Density, volume per atom and formation energy in a set of crystals that contain selenium

For 7 crystals that contain selenium, I calculated density, volume per atom and formation energy with rev-vdW-DF2 in VASP 6.6.1, and the table collects them. Keep in mind that the mean atomic mass is simply worked out from the formula.

| crystal | density (g/cm³) | mean atomic mass (u) | volume per atom (Å³) | formation energy (eV/atom) |
|---|---|---|---|---|
| Bi4Te3SeS2 (Cm) | 7.34 | 136 | 30.800 | -0.3505 |
| W4Te5Se3 (P3m1) | 9.48 | 134 | 23.508 | -0.2139 |
| NbInTe2Se2 (P-6m2) | 6.74 | 103 | 25.511 | -0.2693 |
| Zr2HfNbSe8 (P2/m) | 6.25 | 90 | 24.043 | -1.2093 |
| TiWMo2Se8 (Pmm2) | 7.04 | 88 | 20.731 | -0.7035 |
| ZnCd2Se3 (I4/mmm) | 6.65 | 88 | 21.928 | -0.4408 |
| ZrMoSnSe6 (P3m1) | 6.07 | 87 | 23.693 | -0.6420 |

For ZrMoSnSe6 the density is 6.07 g/cm³, the lowest in the set, whereas W4Te5Se3 reaches 9.48 g/cm³, the highest. By and large, the mean atomic mass is higher for crystals whose density is higher.

TiWMo2Se8 goes against this: its density is higher than that of Zr2HfNbSe8 (7.04 g/cm³ against 6.25 g/cm³), yet its mean atomic mass is lower, 88 u against 90 u. More room per atom is the whole story here. Zr2HfNbSe8 has 24.043 Å³ per atom and TiWMo2Se8 only 20.731 Å³, so even with heavier atoms Zr2HfNbSe8 ends up less dense. For the 3 entries that contain tellurium, the mean density comes to 7.85 g/cm³. The remaining crystals average 6.50 g/cm³.